Calculations with PBEsol in VASP provide the mean nearest-neighbour distance and Debye temperature of the 8 crystals of space group I422 shown in the table below.

| crystal | mean nearest-neighbour distance (Å) | elastic Debye temperature (K) |
|---|---|---|
| InTlAg2I4 | 3.00 | 122 |
| NaGa2TlTe4 | 2.84 | 170 |
| Al2PbTe4 | 2.75 | 176 |
| BaAl2Te4 | 2.77 | 184 |
| KNaAl2Te4 | 2.84 | 187 |
| SrAl2Te4 | 2.75 | 197 |
| NaAgAu2F8 | 2.03 | 216 |
| Ta4NiPt | 2.61 | 321 |

The Debye temperature is highest for Ta4NiPt, at 321 K, and lowest for InTlAg2I4, at 122 K. A higher Debye temperature is, for the most part, accompanied by a smaller mean nearest-neighbour distance. KNaAl2Te4 departs from this tendency. Its Debye temperature is higher than that of Al2PbTe4 (187 K against 176 K), yet its mean nearest-neighbour distance is larger (2.84 Å against 2.75 Å).